## Worked example: mean nearest-neighbour distance and minimum direct gap of crystals that contain niobium

For this exercise we take 8 crystals that contain niobium and tabulate their mean nearest-neighbour distance and minimum direct gap. Every value was calculated with LDA, using Quantum ESPRESSO 7.5.

```
crystal                   mean nearest-neighbour distance (Å)  minimum direct gap (eV)
LiNbO3 (C2/m)                                            1.96                    3.536
NaNbO3 (R3c)                                             1.98                    2.710
RbNbO3 (Amm2)                                            2.08                    2.613
KNbO3 (Amm2)                                             2.08                    2.539
ScNbPb2O6 (Pmm2)                                         2.03                    2.287
KNbO3 (cubic perovskite)                                 2.14                    2.200
Sr2NbAlO6 (P4/mmm)                                       2.06                    1.113
NbBiC2 (R3m)                                             2.11                    1.061
```

The largest mean nearest-neighbour distance in the table belongs to KNbO3 (cubic perovskite), at 2.14 Å, and the smallest to LiNbO3, at 1.96 Å. The minimum direct gap and the mean nearest-neighbour distance broadly move in opposite directions: the crystals with a larger minimum direct gap are, for the most part, those with a smaller mean nearest-neighbour distance. Compare RbNbO3 with ScNbPb2O6: RbNbO3 has the larger minimum direct gap, 2.613 eV as against 2.287 eV, and yet its mean nearest-neighbour distance (2.08 Å) is larger than that of ScNbPb2O6 (2.03 Å).